Listed below are transverse speed of sound, shear modulus and volume per atom of 6 crystals that contain hafnium. Every value was calculated with optB88-vdW using CP2K.

```
crystal         structure  transverse speed of sound (km/s)  shear modulus (GPa)  volume per atom (Å³)
HfZn            CsCl type                               2.0                   45                  18.0
Hf2Pd              I4/mmm                               2.1                   57                  19.5
HfPdSn       half-Heusler                               2.3                   55                  21.7
HfPbO3   cubic perovskite                               3.0                   94                  14.1
HfC             rock salt                               3.9                  188                  12.5
HfTiCN             P4/mmm                               4.6                  197                  11.0
```

- In most cases, the shear modulus is lower where the volume per atom is larger.
- Hf2Pd runs against this: its volume per atom is larger than that of HfZn (19.5 Å³ against 18.0 Å³), yet its shear modulus, 57 GPa, is higher than the 45 GPa of HfZn.
- Looking at the volume per atom alone, the range runs from 11.0 Å³ for HfTiCN to 21.7 Å³ for HfPdSn.